Here I collect 16 arsenic-doped crystals that contain tin together with their distance to the site's neighbours and change in volume per atom. All values come from my own r2SCAN calculations in the unnamed code.

```
crystal,crystal structure,defect,mean distance to neighbours (Å),change in volume (%)
Si5Sn3,Pmm2,"As-doped, cell of 32 atoms",2.47,-1.52
SnS,Pnma,"As-doped, cell of 32 atoms",2.46,-1.48
ZrTiSn2,Pmn2_1,"As-doped, cell of 32 atoms",2.91,-0.98
GeSnSb2Te5,Cm,"As-doped, cell of 36 atoms",2.84,-0.93
Si3Sn,P-4m2,"As-doped, +1.6% biaxial strain in the (001) plane, cell of 32 atoms",2.50,-0.26
GeSnSeS3,P1,"As-doped, cell of 36 atoms",2.52,-0.22
Si6GeSn,P-42m,"As-doped, cell of 32 atoms",2.45,-0.20
Si2Ge3Sn,I-4m2,"As-doped, +1% biaxial strain in the (001) plane, cell of 30 atoms",2.57,0.00
GeSn,wurtzite,"As-doped, cell of 36 atoms",2.71,0.48
Si4GeSn,P3m1,"As-doped, cell of 24 atoms",2.49,0.56
Si5GeSn2,R3m,"As-doped, cell of 48 atoms",2.59,0.70
Cu2ZnSnS4,Pmn2_1,"As-doped, cell of 32 atoms",2.40,0.92
Ge3Sn,R3m,"As-doped, cell of 28 atoms",2.62,0.95
Ge2Sn,P3m1,"As-doped, cell of 24 atoms",2.63,1.00
Si2Ge2Sn,R3m,"As-doped, cell of 30 atoms",2.61,1.34
Ca2SnO4,Pbam,"As-doped, cell of 28 atoms",2.65,6.40
```

If we sort the table by change in volume per atom, As-doped Si5Sn3 comes at one end with -1.52 % and As-doped Ca2SnO4 at the other with 6.40 %. I can make out no clear relation between distance to the site's neighbours and change in volume per atom in this table. The distance to the site's neighbours hardly separates As-doped Ge2Sn from As-doped Ca2SnO4, at 2.63 Å and 2.65 Å, while the change in volume per atom does, at 1.00 % and 6.40 %.